The table below lists the maximum shift of a host atom, defect formation energy and outward shift of the neighbours of 11 point defects in crystals that contain germanium. I calculated all values with r2SCAN in the unnamed plane-wave code.

```
crystal     crystal structure                                                                  defect  max. shift of a host atom (Å)  defect formation energy (eV)  mean outward shift of neighbours (Å)
Pt2SiGe                    Pm                       Si-on-Ge antisite (site 2 of 4), cell of 32 atoms                           0.11                          -0.3                                  -0.1
Ge11Pb                   P3m1                             Ge vacancy (site 3 of 11), cell of 47 atoms                           2.36                           0.2                                  -0.6
W2MoSi4Ge2               Fmm2  Ge-on-Si antisite (next to 1 Ge, 3 Mo, 4 Si and 2 W), cell of 27 atoms                           0.03                           0.6                                   0.0
Si9GeC2                    Cm                               C vacancy (site 1 of 2), cell of 23 atoms                           1.81                           0.7                                  -0.3
GeS                         –                               S-on-Ge antisite, sheet, cell of 32 atoms                           0.64                           1.2                                   0.2
Si4GeSnC4                  Cm                               C vacancy (site 1 of 4), cell of 29 atoms                           0.23                           1.4                                  -0.1
Mn6ZnGeN2              P4/mmm                                             N vacancy, cell of 39 atoms                           0.07                           1.6                                  -0.1
Si8Ge3Sn                   Cm                              Si vacancy (site 5 of 8), cell of 23 atoms                           2.12                           2.1                                  -0.6
PdPt5Si5Ge               P4mm                              Pt vacancy (site 5 of 5), cell of 47 atoms                           0.20                           2.2                                   0.0
Ge7Sn                    Amm2                                            Sn vacancy, cell of 31 atoms                           0.57                           2.4                                  -0.3
SiGe2SnO8                  P1                               O vacancy (site 2 of 8), cell of 35 atoms                           0.73                           3.2                                  -0.3
```

A larger outward shift of the neighbours tends to come with a smaller maximum shift of a host atom here, although the pattern is not strict. There are exceptions, such as the S-on-Ge antisite in GeS and the Si-on-Ge antisite in Pt2SiGe: the S-on-Ge antisite in GeS has the larger outward shift of the neighbours (0.2 Å against -0.1 Å), yet its maximum shift of a host atom is larger (0.64 Å against 0.11 Å). The defect energies are for neutral defects, with atoms exchanged with the pure elements.